Elastic constant C11, Young's modulus and mean nearest-neighbour distance across crystals of three elements

For 10 crystals of three elements, the elastic constant C11, Young's modulus and mean nearest-neighbour distance were computed at the vdW-DF-cx level with VASP 6.6.1. The table gives the results.

| crystal | structure | C11 (GPa) | Young's modulus (GPa) | mean nearest-neighbour distance (Å) |
|---|---|---|---|---|
| TiGeO3 | cubic perovskite | 339.8 | 231.67 | 2.08 |
| GeSnO3 | cubic perovskite | 313.1 | 200.83 | 2.18 |
| LaNbO3 | cubic perovskite | 367.9 | 97.06 | 2.20 |
| HfGeO3 | cubic perovskite | 373.1 | 209.49 | 2.20 |
| ZrGeO3 | cubic perovskite | 337.7 | 184.08 | 2.22 |
| BaNbO3 | cubic perovskite | 350.6 | 240.69 | 2.22 |
| AlGaNi2 | Heusler | 200.5 | 161.28 | 2.49 |
| LiZn2Au | Heusler | 98.5 | 71.63 | 2.66 |
| Zn2AgAu | Heusler | 133.0 | 72.95 | 2.71 |
| ScZn2Au | Heusler | 136.7 | 115.41 | 2.74 |

No crystal in the table exceeds the Young's modulus of BaNbO3, and none falls below that of LiZn2Au. The table shows a tendency for the Young's modulus to rise along with the elastic constant C11.

LaNbO3 and GeSnO3 go against this tendency. LaNbO3 has the higher elastic constant C11 (367.9 GPa against 313.1 GPa), yet its Young's modulus, 97.06 GPa, is lower than that of GeSnO3, 200.83 GPa. Each step in TiGeO3 231.67 GPa, ZrGeO3 184.08 GPa, HfGeO3 209.49 GPa takes one element one period further down its group, yet the Young's modulus goes up at some steps and down at others.